# Computed formation energy, volume per atom and density of crystals of space group P4mm

We calculated the formation energy, volume per atom and density of 16 crystals of space group P4mm with PBEsol, using VASP, and collected the results in the table below. The mean atomic mass was not a result of the calculations but followed from the chemical formula.

```
crystal,formation energy (eV/atom),mean atomic mass (u),volume per atom (Å³),density (g/cm³)
CrMoO6,-1.750,30.5,13.4,3.769
Sc2Al2GaInN6,-1.041,34.4,10.3,5.518
Sc2GaInN4,-0.998,41.3,11.2,6.127
KLaTiRuO6,-2.516,42.3,11.8,5.948
YScIn2N4,-0.891,52.4,12.7,6.846
TiVMnCo,-0.314,53.2,12.0,7.351
Al2NiRu,-0.672,53.4,12.5,7.075
CoNiSiGe,-0.378,54.6,11.8,7.657
TiCoNiCu,-0.140,57.3,11.8,8.050
MnCr3GaIn,0.081,65.9,12.9,8.476
Nb2CuRu,-0.023,87.6,15.1,9.634
CsLuScAsC,-0.390,88.0,30.2,4.834
NiCu2Ir,0.075,94.5,11.9,13.164
NaLiBi2Se4,-0.648,95.5,25.5,6.224
TiCuPtMo9,0.110,97.5,15.1,10.728
CsLa2AsC,-0.155,99.5,36.9,4.481
```

The data showed a general tendency for the formation energy to be higher where the density was higher. Against this tendency, the density of YScIn2N4 (6.846 g/cm³) exceeded that of CsLa2AsC (4.481 g/cm³), while the formation energy of YScIn2N4, at −0.891 eV/atom, was lower than that of CsLa2AsC, at −0.155 eV/atom. Grouping the crystals showed a mean density of 10.394 g/cm³ for the 4 that contain copper, against 6.192 g/cm³ for all others.